Bulk modulus and transverse speed of sound of crystals that contain sulfur

The table below covers 10 crystals that contain sulfur. The bulk modulus and transverse speed of sound in it were calculated with Stillinger-Weber, using LAMMPS 22 Jul 2025. The mean atomic mass is set by the formula alone, and the calculations don't enter into it.

```
crystal        structure  bulk modulus (GPa)  transverse speed of sound (km/s)  mean atomic mass (u)
ZnHgS2              P3m1               86.81                             2.138                    83
Zn4Cd2Te2SeS3         Cm               72.25                             2.491                    76
Zn2CdHgSe2S2        P3m1               69.15                             2.375                    83
ZnCd2HgSe2S2        P3m1               62.94                             2.359                    89
Cd4Hg4SeS7            Pm               62.75                             2.209                    97
ZnCd5SeS5             P2               62.29                             2.770                    72
ZnCd4Se3S2            Cm               60.87                             2.561                    82
Hg10TeSe8S            Cm               51.76                             1.503                   140
Hg3Te2S             P3m1               48.75                             1.413                   148
Cd2Hg6Te6SeS         R3m               45.83                             1.512                   144
```

Among these crystals, ZnCd5SeS5 has the highest transverse speed of sound, 2.770 km/s, while Hg3Te2S has the lowest, 1.413 km/s. If you sort by transverse speed of sound, the mean atomic mass mostly goes down, so a higher transverse speed of sound tends to come with a lower mean atomic mass. Against the trend, ZnCd2HgSe2S2 has a higher transverse speed of sound than ZnHgS2, 2.359 km/s against 2.138 km/s, and a mean atomic mass that is higher, 89 u against 83 u. Averaged over the 6 crystals that contain zinc, the transverse speed of sound is 2.449 km/s, while the others come to 1.659 km/s.